Table of density of states near the Fermi level and defect formation energy for point defects in crystals that contain gold

This table covers 12 point defects in crystals that contain gold. For each crystal it gives the density of states near the Fermi level and defect formation energy. The values come from calculations with PBE, run in Quantum ESPRESSO 7.5.

| crystal | crystal structure | defect | DOS within 0.4 eV of the Fermi level (states/eV per atom) | defect formation energy (eV) |
|---|---|---|---|---|
| Zr4CoAu | I422 | Co-on-Au antisite, cell of 24 atoms | 1.337 | 0.192 |
| Zr3HfIn6Au6 | I-42m | Zr interstitial, cell of 33 atoms | 0.583 | 1.145 |
| ScAu3 | P6_3/mmc | Sc vacancy, cell of 23 atoms | 0.511 | 2.937 |
| BaTaAl4Au4 | P4mm | Au-on-Al antisite (site 2 of 3), cell of 30 atoms | 0.494 | 0.320 |
| Au3Pd | Cu3Au type | Pd interstitial, cell of 33 atoms | 0.402 | 4.109 |
| Sc3Ga8Au3 | Immm | Sc vacancy (18-fold site), cell of 27 atoms | 0.370 | 1.734 |
| ScAuGe | P6_3mc | Ge-on-Au antisite, cell of 36 atoms | 0.356 | 1.882 |
| Cu2Au | CdI2 type | Cu-on-Au antisite, cell of 27 atoms | 0.328 | -0.037 |
| Au2PbP2 | Cmcm | P vacancy, cell of 29 atoms | 0.321 | 1.839 |
| MgAu | CsCl type | Mg-on-Au antisite, cell of 32 atoms | 0.295 | -0.292 |
| AgAu | R-3m | Au-on-Ag antisite, cell of 32 atoms | 0.282 | -0.093 |
| ZnAu | CsCl type | B interstitial, cell of 33 atoms | 0.244 | 2.504 |

Among these crystals, the defect formation energy is highest for the Pd interstitial in Au3Pd (4.109 eV). It is lowest for the Mg-on-Au antisite in MgAu (-0.292 eV). Knowing the defect formation energy of a crystal here says little about its density of states near the Fermi level.

All defects here carry no charge. The energies refer to exchanging atoms with the pure elements.